### Summary of Debye temperature and estimated Vickers hardness in crystals that contain arsenic

SevenNet-0 calculations in SevenNet give the Debye temperature and estimated Vickers hardness shown below for 13 crystals that contain arsenic. Calculations of this kind do not show whether all of these crystals can be made, and some exist only on paper.

| crystal | structure | elastic Debye temperature (K) | estimated Vickers hardness (GPa) |
|---|---|---|---|
| B2AsP | P-4m2 | 541 | 8.99 |
| Al12SbAs2P9 | Cm | 414 | 5.04 |
| Al5InAs6 | Pmm2 | 312 | 4.45 |
| Al3BSbAs3 | Ima2 | 312 | 4.28 |
| GaBAs2 | I-42d | 312 | 4.80 |
| Al5InSbAs4P | Cm | 297 | 4.01 |
| GaAs | wurtzite | 267 | 4.06 |
| GaAs | zinc blende | 265 | 3.99 |
| In5AsP4 | Imm2 | 263 | 4.06 |
| AlInAs2 | P-4m2 | 251 | 3.50 |
| In4As3P | Amm2 | 207 | 2.84 |
| GaIn4As5 | Imm2 | 204 | 2.79 |
| In4SbAsP2 | P-42m | 193 | 2.43 |

Broadly, a crystal with a higher Debye temperature also has a higher estimated Vickers hardness. Compared with In5AsP4, Al5InSbAs4P has a higher Debye temperature (297 K, 263 K) and still a lower estimated Vickers hardness (4.01 GPa, 4.06 GPa).